The table lists the lattice parameter c, formation energy and mean nearest-neighbour distance of 8 crystals of space group I-42m, calculated with SOGGA in VASP.

```
crystal,c (Å),formation energy (eV/atom),mean nearest-neighbour distance (Å)
ZnCu2GeSe4,11.045,-0.31,2.38
CdCu2SnTe4,12.218,-0.13,2.61
Li2HgPbTe4,12.481,-0.32,2.71
Cu2HgSnSe4,11.364,-0.23,2.44
CdCu2SnSe4,11.346,-0.31,2.44
Cu2HgSnS4,10.828,-0.32,2.32
Cu2HgPbTe4,12.422,-0.03,2.62
CaCu2GeSe4,9.828,-0.57,2.44
```

Li2HgPbTe4 had the largest mean nearest-neighbour distance, 2.71 Å, and Cu2HgSnS4 the smallest, 2.32 Å. Where the mean nearest-neighbour distance was larger, the lattice parameter c was usually larger too. A counterexample was CaCu2GeSe4 compared with ZnCu2GeSe4. Its mean nearest-neighbour distance of 2.44 Å exceeded the 2.38 Å of ZnCu2GeSe4, but its lattice parameter c of 9.828 Å was smaller than the 11.045 Å of ZnCu2GeSe4.